# Computed mean nearest-neighbour distance and density of states near the Fermi level of selected crystals that contain nitrogen

The table lists the mean nearest-neighbour distance and density of states near the Fermi level of 9 crystals that contain nitrogen, calculated with GAM in VASP. The mean atomic mass given in the table is obtained from the formula, not from the calculations.

```
crystal   structure  mean nearest-neighbour distance (Å)  mean atomic mass (u)  DOS within 0.2 eV of the Fermi level (states/eV per atom)
ZrNb2CN2     I4/mmm                               2.1857                    53                                                       0.38
TiMoN          Imma                               2.0364                    53                                                       0.64
WMoN           Imma                               2.1062                    98                                                       0.55
Nb2MoCN2     I4/mmm                               2.1068                    54                                                       0.51
Nb2VCN2      I4/mmm                               2.0766                    46                                                       0.54
Hf2CN          Pnnm                               2.2743                    96                                                       0.37
VMoN           Imma                               2.0241                    54                                                       0.53
Zr2CN          Pnnm                               2.3104                    52                                                       0.42
TiNb2CN2     I4/mmm                               2.1069                    46                                                       0.32
```

With 0.64 states/eV per atom, TiMoN has the highest density of states near the Fermi level in the table, while TiNb2CN2 has the lowest, 0.32 states/eV per atom. A larger mean nearest-neighbour distance usually goes together with a lower density of states near the Fermi level in this table. This does not hold for Zr2CN and TiNb2CN2: Zr2CN has the larger mean nearest-neighbour distance of the two, 2.3104 Å compared with 2.1069 Å, while its density of states near the Fermi level of 0.42 states/eV per atom is higher than the 0.32 states/eV per atom of TiNb2CN2. The mean density of states near the Fermi level is 0.56 states/eV per atom for the 4 crystals that contain molybdenum and 0.41 states/eV per atom for all other crystals in the table. WMoN and TiNb2CN2 differ little in mean nearest-neighbour distance (2.1062 Å against 2.1069 Å) but clearly in density of states near the Fermi level (0.55 states/eV per atom against 0.32 states/eV per atom).